I calculated the volume per atom, band gap and density of 9 crystals that contain oxygen with LDA in SIESTA, and the table below lists the results.

```json
[
  {"crystal": "HfSiO4", "structure": "Pmma", "volume per atom (Å³)": 22.37, "band gap (eV)": 4.5, "density (g/cm³)": 3.35},
  {"crystal": "InAuO", "structure": "P4/mmm", "volume per atom (Å³)": 16.70, "band gap (eV)": 0.0, "density (g/cm³)": 10.86},
  {"crystal": "Ba2NaBrO6", "structure": "Fm-3m", "volume per atom (Å³)": 13.15, "band gap (eV)": 0.5, "density (g/cm³)": 5.98},
  {"crystal": "ZrCdO3", "structure": "R3c", "volume per atom (Å³)": 12.55, "band gap (eV)": 2.7, "density (g/cm³)": 6.66},
  {"crystal": "CuAgO", "structure": "Cmcm", "volume per atom (Å³)": 12.51, "band gap (eV)": 0.8, "density (g/cm³)": 8.29},
  {"crystal": "MoO3", "structure": "Cmcm", "volume per atom (Å³)": 11.89, "band gap (eV)": 0.0, "density (g/cm³)": 5.03},
  {"crystal": "Zr2HfTiO8", "structure": "P-1", "volume per atom (Å³)": 11.76, "band gap (eV)": 2.5, "density (g/cm³)": 6.32},
  {"crystal": "Na2TaNbO6", "structure": "R3", "volume per atom (Å³)": 11.50, "band gap (eV)": 2.6, "density (g/cm³)": 6.00},
  {"crystal": "HfSi2GeO8", "structure": "P-1", "volume per atom (Å³)": 9.12, "band gap (eV)": 2.6, "density (g/cm³)": 6.61}
]
```

The highest density here belongs to InAuO, at 10.86 g/cm³. At the other end is HfSiO4, with 3.35 g/cm³. In this set the band gap does not follow the density in any clear way. Ba2NaBrO6 and Na2TaNbO6 have nearly the same density (5.98 g/cm³ and 6.00 g/cm³), but clearly different values of band gap: 0.5 eV and 2.6 eV.

Measured volumes are usually slightly larger than those from LDA, so the densities given here are likely slightly too high.